**A table of volume per atom and density for crystals of two elements**

We calculated the volume per atom and density of 11 crystals of two elements with LDA, using Quantum ESPRESSO, and collected the results in the table.

| crystal | volume per atom (Å³) | density (g/cm³) |
|---|---|---|
| NbGe2 (P6_222) | 15.541 | 8.5 |
| AuMo3 (Fm-3m) | 15.523 | 13.0 |
| CaSi2 (P4_332) | 20.371 | 2.6 |
| CuIr3 (Cu3Au type) | 13.312 | 20.0 |
| AlAg (P4/mmm) | 15.600 | 7.2 |
| CoNi7 (Fm-3m) | 10.033 | 9.7 |
| GeO2 (P6_222) | 16.051 | 3.6 |
| TaN (zinc blende) | 12.756 | 12.7 |
| NiAs2 (C2/c) | 16.672 | 6.9 |
| WSi2 (fluorite) | 16.243 | 8.2 |
| TaP2 (C2/m) | 15.301 | 8.8 |

CaSi2 has the largest volume per atom, 20.371 Å³, and CoNi7 the smallest, 10.033 Å³. There is a clear tendency in the table. Crystals whose density is higher usually have a volume per atom that is smaller. An exception is AuMo3: its density is higher than that of CoNi7 (13.0 g/cm³ against 9.7 g/cm³), yet its volume per atom is larger (15.523 Å³ against 10.033 Å³). AuMo3 is denser than CoNi7 even with a larger volume per atom, since its atoms weigh more on average: 121.21 u for AuMo3 and 58.72 u for CoNi7.